### Point defects in crystals that contain tin: distance to the site's neighbours and change in volume per atom

The table below lists the distance to the site's neighbours and change in volume per atom of 14 point defects in crystals that contain tin, as calculated with PBE in GPAW 26.7.0.

```
crystal,crystal structure,defect,mean distance to neighbours (Å),change in volume (%)
SnC,zinc blende,12.5% B,1.83,-8.100
Cd4SiSnO8,F-43m,25% Al,2.06,-5.076
SnPbTeS,R3m,"As-doped, cell of 28 atoms",2.99,-3.884
Ge3Sn,P6_3mc,12.5% Al,2.50,-1.466
SnPb5Se6,P2/m,"In-doped, cell of 24 atoms",3.03,-1.288
GeSn2Te2Se,P3m1,"In-doped, cell of 24 atoms",3.20,-0.946
Ge5Sn3,P3m1,5.56% In,2.64,-0.181
Rb2CaSnCl6,R3,"Tl-doped, cell of 30 atoms",3.32,-0.152
Si7Sn,R3m,"Bi-doped, cell of 32 atoms",2.66,0.257
AuSn4,Ccce,25% Ag,2.93,0.316
SiSn,Imm2,"6.67% Bi, −1.2% biaxial strain in the (001) plane",2.82,0.896
ZnSnTeC,I2_12_12_1,"25% Sb, −1% biaxial strain in the (001) plane",2.23,0.941
Si6GeSn,P-42m,"In-doped, cell of 32 atoms",2.58,1.316
NaSn2As2,R-3m,"Pb-doped, cell of 35 atoms",2.97,1.922
```

No clear relation between the distance to the site's neighbours and the change in volume per atom is evident in this table. The change in volume per atom is largest for Pb-doped NaSn2As2, at 1.922 %, and smallest for SnC with 12.5% B, at -8.100 %. A similar distance to the site's neighbours does not guarantee a similar change in volume per atom: As-doped SnPbTeS and Pb-doped NaSn2As2, at 2.99 Å and 2.97 Å, have a change in volume per atom of -3.884 % and 1.922 % respectively.